For 17 crystals that contain tantalum, the density and mean nearest-neighbour distance were calculated with MACE-MPA-0 using MACE, and the results are collected below. The mean atomic mass is not a calculated result but follows from the chemical formula.

```json
[
  {"crystal": "HfTa", "structure": "P4/mmm", "density (g/cm³)": 14.8, "mean atomic mass (u)": 179.7, "mean nearest-neighbour distance (Å)": 2.94},
  {"crystal": "ZrTaNb2W2", "structure": "Pmma", "density (g/cm³)": 12.2, "mean atomic mass (u)": 137.6, "mean nearest-neighbour distance (Å)": 2.83},
  {"crystal": "Ti3Ta", "structure": "Fm-3m", "density (g/cm³)": 7.8, "mean atomic mass (u)": 81.1, "mean nearest-neighbour distance (Å)": 2.82},
  {"crystal": "TaNbSb2", "structure": "Imm2", "density (g/cm³)": 10.0, "mean atomic mass (u)": 129.3, "mean nearest-neighbour distance (Å)": 2.81},
  {"crystal": "Ti4TaNb2Al9", "structure": "Pmmm", "density (g/cm³)": 5.1, "mean atomic mass (u)": 50.1, "mean nearest-neighbour distance (Å)": 2.80},
  {"crystal": "Ta5NbSb2", "structure": "P-4m2", "density (g/cm³)": 13.9, "mean atomic mass (u)": 155.1, "mean nearest-neighbour distance (Å)": 2.72},
  {"crystal": "TaGa3", "structure": "I4/mmm", "density (g/cm³)": 10.3, "mean atomic mass (u)": 97.5, "mean nearest-neighbour distance (Å)": 2.68},
  {"crystal": "TaSiGe", "structure": "P3_212", "density (g/cm³)": 10.2, "mean atomic mass (u)": 93.9, "mean nearest-neighbour distance (Å)": 2.64},
  {"crystal": "Ta2Si", "structure": "I4/mcm", "density (g/cm³)": 13.3, "mean atomic mass (u)": 130.0, "mean nearest-neighbour distance (Å)": 2.61},
  {"crystal": "Ta2Al3Ni", "structure": "R-3m", "density (g/cm³)": 9.4, "mean atomic mass (u)": 83.6, "mean nearest-neighbour distance (Å)": 2.59},
  {"crystal": "TaNbCo3Cu3", "structure": "P-6m2", "density (g/cm³)": 10.6, "mean atomic mass (u)": 80.2, "mean nearest-neighbour distance (Å)": 2.54},
  {"crystal": "TaC", "structure": "NiAs type", "density (g/cm³)": 13.8, "mean atomic mass (u)": 96.5, "mean nearest-neighbour distance (Å)": 2.28},
  {"crystal": "Zr2HfTaN4", "structure": "P4mm", "density (g/cm³)": 10.5, "mean atomic mass (u)": 74.7, "mean nearest-neighbour distance (Å)": 2.23},
  {"crystal": "TaNb3N4", "structure": "Imm2", "density (g/cm³)": 9.9, "mean atomic mass (u)": 64.5, "mean nearest-neighbour distance (Å)": 2.20},
  {"crystal": "TaNb2CN2", "structure": "Imm2", "density (g/cm³)": 10.0, "mean atomic mass (u)": 67.8, "mean nearest-neighbour distance (Å)": 2.18},
  {"crystal": "TaVCr3N5", "structure": "Cm", "density (g/cm³)": 8.5, "mean atomic mass (u)": 45.8, "mean nearest-neighbour distance (Å)": 2.00},
  {"crystal": "LuTaO4", "structure": "Pnc2", "density (g/cm³)": 9.1, "mean atomic mass (u)": 70.0, "mean nearest-neighbour distance (Å)": 1.98}
]
```

Values of density range from 5.1 g/cm³ for Ti4TaNb2Al9 to 14.8 g/cm³ for HfTa. Crystals with a higher mean atomic mass tend to have a higher density as well. Compared with TaNbCo3Cu3, TaNbSb2 has a higher mean atomic mass (129.3 u versus 80.2 u) and yet a lower density (10.0 g/cm³ versus 10.6 g/cm³). Density is mean atomic mass over volume per atom, so the heavier atoms of TaNbSb2 are more than offset by their larger volume per atom (21.522 Å³ against 12.592 Å³). For this reason TaNbSb2 is less dense than TaNbCo3Cu3. A further departure occurs for Ti3Ta and TaNb3N4: although Ti3Ta has a higher mean atomic mass (81.1 u versus 64.5 u), its density (7.8 g/cm³) is lower than that of TaNb3N4 (9.9 g/cm³). Ti3Ta is less dense than TaNb3N4 even though its atoms are heavier. The reason is that they take up more room, with a volume per atom of 17.186 Å³ against 10.857 Å³.

Whether each of these crystals can actually be made is not settled by such calculations, and some are known only in theory.